### Outward shift of the neighbours and defect formation energy for a set of tantalum vacancies

The table below lists the outward shift of the neighbours and defect formation energy of 7 tantalum vacancies, all calculated with SevenNet-l3i5+D3(BJ) in SevenNet.

```
crystal    crystal structure                                                                defect  mean outward shift of neighbours (Å)  defect formation energy (eV)
Ta3NbN4                 Cmm2                            Ta vacancy (site 1 of 2), cell of 31 atoms                                  0.09                           3.8
TaNb2N3                  R32  Ta vacancy, −1% biaxial strain in the (0001) plane, cell of 23 atoms                                  0.11                           4.2
Ta3NbO10                  P1                            Ta vacancy (site 1 of 3), cell of 27 atoms                                 −0.28                          13.5
LaTaO4                P2_1/c                                          Ta vacancy, cell of 23 atoms                                 −0.18                          13.8
Li3TaO4               Pmn2_1                                          Ta vacancy, cell of 31 atoms                                 −0.52                          14.2
Ba2TaAlO6             P4/mmm                                          Ta vacancy, cell of 39 atoms                                  0.21                          14.5
K2TaNbO6              P4/mmm                                          Ta vacancy, cell of 39 atoms                                  0.10                          17.7
```

Knowing the outward shift of the neighbours of a crystal here tells you little about its defect formation energy, since the two show no clear connection.

We treat every defect as neutral and compute its energy for atoms exchanged with the pure elements.